The table below gives the band gap and mean nearest-neighbour distance of 13 crystals of space group R-3. All values were obtained from PBEsol calculations carried out in VASP.

```
crystal,band gap (eV),mean nearest-neighbour distance (Å)
Lu2YAlO6,3.941,2.01
CaTiO3,3.680,1.96
GaBiO3,2.904,2.01
Li16Nb2P8O,1.777,2.33
Ti3SnO8,1.660,1.98
Li2TaVO6,1.414,1.90
Ge,0.000,2.48
NaMo6Se8,0.000,2.54
Li2NbVS6,0.000,2.35
NiPt3As8,0.000,2.42
MnSnO3,0.000,2.07
Ti3Ni4,0.000,2.42
Zr3Hf3AlPb,0.000,2.81
```

Of the crystals considered, Zr3Hf3AlPb has the largest mean nearest-neighbour distance, at 2.81 Å, whereas Li2TaVO6, at 1.90 Å, has the smallest. Broadly speaking, the mean nearest-neighbour distance and the band gap move in opposite directions: where the former is larger, the latter is usually smaller. Lu2YAlO6 and Li2TaVO6 depart from this pattern: with 2.01 Å against 1.90 Å, Lu2YAlO6 has the larger mean nearest-neighbour distance, yet its band gap of 3.941 eV is larger than the 1.414 eV found for Li2TaVO6. A similar mean nearest-neighbour distance does not imply a similar band gap: Lu2YAlO6 and Ti3SnO8, at 2.01 Å and 1.98 Å, have band gaps of 3.941 eV and 1.660 eV respectively.